## Calculated band gap and ionisation energy for films with (10-10) faces

Below you will find 13 films with (10-10) faces with their band gap and ionisation energy, all of them computed with HSE06@PBE in GPAW 26.7.0. The structures used here come from an earlier relaxation with PBEsol, not with the method used for these values.

| crystal | crystal structure | film | band gap (eV) | ionisation energy (eV) |
|---|---|---|---|---|
| BaNaBi(10-10) | P-62m | 14.8 Å | 0.815 | 3.01 |
| AlSb(10-10) | wurtzite | 11.3 Å | 1.576 | 5.15 |
| PbSnS2(10-10) | R-3m | 7.1 Å | 1.237 | 5.26 |
| Ga5InAs6(10-10) | P31m | 12.1 Å | 1.782 | 5.41 |
| Ga4InN5(10-10) | – | 14 Å, In at the surface | 1.580 | 5.56 |
| ZnTe(10-10) | wurtzite | 3.7 Å | 3.060 | 5.84 |
| CdSe(10-10) | wurtzite | 14.9 Å | 1.812 | 6.21 |
| AgCl(10-10) | wurtzite | 3.6 Å | 3.301 | 6.64 |
| SnO2(10-10) | P3_121 | 7.6 Å | 2.842 | 8.21 |
| BeO(10-10) | wurtzite | 4.7 Å | 7.061 | 8.25 |
| BaCa2F6(10-10) | P-3m1 | 7.0 Å | 7.872 | 9.04 |
| SrCa2F6(10-10) | P-3m1 | 6.8 Å | 8.053 | 9.37 |
| GaF3(10-10) | R-3c | 5.7 Å | 6.009 | 11.62 |

As a rule, a larger band gap goes with a higher ionisation energy in this table, with some exceptions. Compare BaCa2F6(10-10) and GaF3(10-10): the band gap is larger for BaCa2F6(10-10) (7.872 eV, against 6.009 eV), but the ionisation energy is lower (9.04 eV, against 11.62 eV).